## Computed outward shift of the neighbours and defect formation energy for point defects in crystals that contain antimony

This table contains outward shift of the neighbours and defect formation energy of 16 point defects in crystals that contain antimony, computed at the PBEsol level with VASP.

\begin{tabular}{lrrrr}
\hline
crystal & crystal structure & defect & mean outward shift of neighbours (Å) & defect formation energy (eV) \\
\hline
Hf2GaSb3 & P-4m2 & Sb-on-Hf antisite, cell of 24 atoms & 0.10 & 3.1 \\
Al2SbAs & P-4m2 & Al-on-As antisite, cell of 32 atoms & 0.08 & 3.0 \\
Al5GaSb2As4 & Cm & Sb vacancy (next to 3 Al and 1 Ga), cell of 23 atoms & -0.24 & 2.9 \\
Y3Au3Sb4 & I-43d & Sb vacancy, cell of 39 atoms & -0.10 & 2.7 \\
Al2GaIn3Sb6 & P-4m2 & Al vacancy, cell of 23 atoms & -0.35 & 2.2 \\
Ga2SbAs & P3m1 & Sb-on-Ga antisite (next to 1 As and 3 Sb), cell of 36 atoms & 0.25 & 1.8 \\
AlIn3SbAs3 & R3m & Sb-on-Al antisite, cell of 32 atoms & 0.23 & 1.8 \\
BiSbTe3 & – & Te vacancy (next to 3 Bi and 3 Sb), sheet, cell of 19 atoms & -0.14 & 1.8 \\
Al2In4Sb3As3 & Cm & Sb vacancy (next to 4 In), cell of 23 atoms & -0.23 & 1.6 \\
Al2In4Sb5P & P3m1 & P-on-In antisite (site 3 of 4), cell of 36 atoms & -0.10 & 1.4 \\
Sb2TeSeS & – & Te vacancy (3-fold site), sheet, cell of 19 atoms & -0.09 & 1.1 \\
Ba2BiSb2 & Immm & Sb vacancy, cell of 24 atoms & -0.08 & 1.0 \\
Ge2BiSb3Te8 & Pm & Sb vacancy (next to 3 Sb and 3 Te), cell of 27 atoms & -0.13 & 0.8 \\
CdCuSb & half-Heusler & Cd-on-Cu antisite, cell of 24 atoms & 0.13 & 0.7 \\
GaInSbAs & Pmm2 & Sb-on-As antisite, cell of 32 atoms & 0.14 & 0.2 \\
Li3Sb & Fm-3m & Li vacancy (next to 8 Li), cell of 31 atoms & -0.15 & 0.1 \\
\hline
\end{tabular}

No consistent tendency links the defect formation energy to the outward shift of the neighbours among the listed crystals. At the top of the range in defect formation energy stands the Sb-on-Hf antisite in Hf2GaSb3 with 3.1 eV. At the bottom stands the Li vacancy in Li3Sb with 0.1 eV. The defects are neutral, and their energies are given for atoms exchanged with the pure elements.